Fermi velocity, volume per atom and density of crystals that contain barium

For 9 crystals that contain barium, the Fermi velocity, volume per atom and density were obtained from PBE calculations carried out in SIESTA, and the results are compiled below. The mean atomic mass is not a calculated result but follows directly from the chemical formula.

\begin{tabular}{lrrrr}
\hline
crystal & mean Fermi velocity (×10⁵ m/s) & volume per atom (Å³) & density (g/cm³) & mean atomic mass (u) \\
\hline
BaSr3 (Fm-3m) & 2.4 & 52.93 & 3.1 & 100 \\
Ba2N (R-3m) & 3.0 & 33.84 & 4.7 & 96 \\
BaSi (Cmcm) & 3.0 & 31.82 & 4.3 & 83 \\
BaPtSn (P-6m2) & 4.5 & 30.37 & 8.2 & 150 \\
BaGa2 (P6/mmm) & 3.0 & 29.58 & 5.2 & 92 \\
BaAu2 (P6/mmm) & 7.4 & 29.32 & 10.0 & 177 \\
BaGaAg2 (R-3m) & 5.2 & 27.37 & 6.4 & 106 \\
BaGaCu2 (R-3m) & 5.9 & 23.27 & 6.0 & 84 \\
BaN2 (I4/mmm) & 5.1 & 18.78 & 4.9 & 55 \\
\hline
\end{tabular}

A broad positive correlation between Fermi velocity and density is observed, with a higher Fermi velocity mostly going together with a higher density. One counterexample is found in BaGaCu2, whose Fermi velocity is higher than that of BaPtSn (5.9 ×10⁵ m/s against 4.5 ×10⁵ m/s) while its density is lower (6.0 g/cm³ against 8.2 g/cm³). With 7.4 ×10⁵ m/s, the Fermi velocity of BaAu2 is the highest in the set. The lowest Fermi velocity, 2.4 ×10⁵ m/s, is calculated for BaSr3.